Using PET-OMat-S within UPET, we calculated the volume per atom and formation energy of 16 crystals of space group Cm. The results are collected in the table. The mean atomic mass listed in the table is derived from the composition rather than from the calculations.

```
crystal        mean atomic mass (u)  volume per atom (Å³)  formation energy (eV/atom)
Al5B3N8                        17.5                   8.8                     −1.1082
GeSiC2                         31.2                  11.3                      0.0593
ScAl2Ga3N6                     32.7                  11.8                     −0.9879
LiCrSeS                        42.5                  17.2                     −0.9250
Al2Ga2AsP3                     45.2                  21.5                     −0.4940
Si4Ge2Sn3C5                    48.1                  15.7                      0.3866
Ga2In3BN6                      48.2                  12.7                     −0.1210
TiMoH                          48.3                  11.5                     −0.1297
Ge2Sb2S5                       61.0                  24.8                     −0.2091
GaAlAs2                        61.6                  23.7                     −0.4014
Ga3AlAs4                       67.0                  23.7                     −0.3638
TaNbW2Si5                      86.9                  15.0                     −0.2636
Ba4Y2ScSbSe10                  93.5                  30.9                     −1.6990
ZnCd2HgSe4                    100.8                  28.4                     −0.5260
In2SbAs                       106.6                  33.0                     −0.1646
InGe2SbTe5                    113.3                  33.3                     −0.1172
```

- With some exceptions, the crystals with a larger volume per atom also show a higher mean atomic mass.
- One departure from the trend concerns LiCrSeS and TiMoH: the volume per atom of LiCrSeS is larger (17.2 Å³ versus 11.5 Å³), yet its mean atomic mass (42.5 u) is lower than that of TiMoH (48.3 u).
- Similarly, Al2Ga2AsP3 and TaNbW2Si5 depart from the trend: although the volume per atom of Al2Ga2AsP3 is larger (21.5 Å³ compared with 15.0 Å³), its mean atomic mass is lower (45.2 u versus 86.9 u).